We calculated the density and minimum direct gap of 11 crystals of space group R-3m that contain tellurium with PBEsol. The calculations were run in VASP. The results are in the table. The column with the mean atomic mass needs no calculation. The formula is enough to find it.

```
crystal     density (g/cm³)  minimum direct gap (eV)  mean atomic mass (u)
Cs2CdTe2O6              5.5                    3.662                    66
Ca2TeS                  3.7                    2.100                    60
Ba2TeS                  4.9                    1.754                   109
SrPbTe2                 6.5                    1.486                   138
YbPbTe2                 8.2                    1.296                   159
KBiTe2                  5.8                    1.256                   126
CsBiTe2                 6.2                    1.227                   149
CaZnTe2                 5.5                    1.060                    90
Mg2TeS                  4.0                    0.959                    52
Pb5Te4Se                8.3                    0.561                   163
SnPbTe2                 7.5                    0.243                   145
```

Pb5Te4Se has the highest density in the table, at 8.3 g/cm³. Ca2TeS has the lowest density, at 3.7 g/cm³. The density and the mean atomic mass tend to rise together. A crystal with a higher density usually has a higher mean atomic mass too.

Cs2CdTe2O6 does not fit the trend when compared with Ba2TeS. It has the higher density of the two (5.5 g/cm³ and 4.9 g/cm³). However, its mean atomic mass is lower (66 u and 109 u). Heavier atoms do not make Ba2TeS denser than Cs2CdTe2O6. Its atoms take up more room, with 36.4 Å³ per atom against 19.9 Å³. So its density is lower.